Calculated minimum direct gap, formation energy and density for crystals of space group P-1

For 14 crystals of space group P-1, we calculated the minimum direct gap, formation energy and density with r2SCAN+D3(BJ), running the unnamed code. Here is what came out.

| crystal | minimum direct gap (eV) | formation energy (eV/atom) | density (g/cm³) |
|---|---|---|---|
| H2Se6C7 | 1.1 | 0.455 | 3.60 |
| TeH2C6S2I2 | 0.8 | 0.234 | 3.35 |
| As2H2C9S2Cl2 | 1.0 | 0.142 | 2.42 |
| HC4BrN | 1.6 | 0.124 | 2.51 |
| HC4NCl | 1.7 | 0.068 | 1.87 |
| H2C9S2N2Cl2 | 1.4 | 0.026 | 1.98 |
| H5C5SN3 | 2.1 | −0.031 | 1.58 |
| Te2H16C11 | 0.9 | −0.037 | 2.25 |
| TeH5C9ClO | 1.0 | −0.098 | 2.37 |
| H2C7O6 | 2.2 | −0.224 | 1.97 |
| PTeH2C8F3 | 1.3 | −0.265 | 2.60 |
| H2SeC10O2F4 | 3.3 | −0.456 | 2.29 |
| H2C10SO2F4 | 3.4 | −0.493 | 1.98 |
| HgH4C3NF2 | 2.8 | −0.518 | 4.49 |

At the top end of the minimum direct gap column is H2C10SO2F4 (3.4 eV), and at the bottom end is TeH2C6S2I2 (0.8 eV). As a rough rule here, the higher the formation energy, the smaller the minimum direct gap. The trend does not hold for HC4BrN compared with TeH5C9ClO. With 0.124 eV/atom against −0.098 eV/atom, HC4BrN has the higher formation energy, but its minimum direct gap of 1.6 eV is larger than that of TeH5C9ClO, which is 1.0 eV. Averaged over the 4 crystals that contain fluorine, the minimum direct gap is 2.7 eV. The other crystals average 1.4 eV.